## Comparing crystals that contain ruthenium by formation energy and volume per atom

What follows is a set of 14 crystals that contain ruthenium, with the formation energy and volume per atom of each worked out by calculation with PBE in VASP 6.6.1.

\begin{tabular}{lrr}
\hline
crystal & formation energy (eV/atom) & volume per atom (Å³) \\
\hline
Ru3WO8 (P2/m) & -1.294 & 10.9 \\
Al3NiCuRu3 (Amm2) & -0.410 & 13.1 \\
GaRu3 (P6\_3/mmc) & 0.071 & 14.0 \\
IrRuO4 (Cmmm) & -0.941 & 10.8 \\
CoRuP3 (P-4c2) & -0.105 & 13.6 \\
Ti3Ni2RuAs3 (Amm2) & -0.725 & 14.4 \\
AgPtRu3 (R3m) & 0.224 & 14.9 \\
LiZn2Ru (Heusler) & -0.104 & 13.7 \\
NiRu5 (P-3m1) & 0.045 & 13.4 \\
Co3NiRu (I4mm) & 0.197 & 11.7 \\
Fe4Ru8B (Fd-3m) & 0.329 & 12.8 \\
TiNi3Ru3W (Pmm2) & -0.192 & 13.2 \\
TaRu (CsCl type) & -0.266 & 16.0 \\
Al2CoPtRu2 (P4mm) & -0.391 & 13.5 \\
\hline
\end{tabular}

Fe4Ru8B has the highest formation energy in the table, 0.329 eV/atom, and Ru3WO8 the lowest formation energy, −1.294 eV/atom. Plotting the formation energy against the volume per atom for these crystals would give a scatter with no clear trend.

With PBE, crystals generally come out slightly too large, and their densities correspondingly slightly too low.